Shear modulus and bulk modulus for crystals of the Cu3Au type

Calculations with optB88-vdW in VASP 6.6.1 supplied the shear modulus and bulk modulus shown here for 9 crystals of the Cu3Au type. The mean atomic mass needs no calculation beyond the formula itself.

```
crystal  shear modulus (GPa)  bulk modulus (GPa)  mean atomic mass (u)
YPb3                      10               51.89                   178
YIn3                      24               55.27                   108
YSn3                      16               58.31                   111
YGa3                      35               66.83                    75
YAl3                      55               71.55                    42
MgAg3                     29               84.17                    87
Al3Co                     59              124.42                    35
CuAu3                     26              142.77                   164
NbIr3                    197              313.60                   167
```

Crystals with a higher bulk modulus mostly have a higher shear modulus as well, though not without exceptions. Consider CuAu3 and YAl3. Although the bulk modulus of CuAu3 is higher (142.77 GPa against 71.55 GPa), its shear modulus is lower: 26 GPa against 55 GPa. Along the series YAl3 55 GPa, YGa3 35 GPa, YIn3 24 GPa, only one element changes, moving down its group, and the shear modulus falls at each step.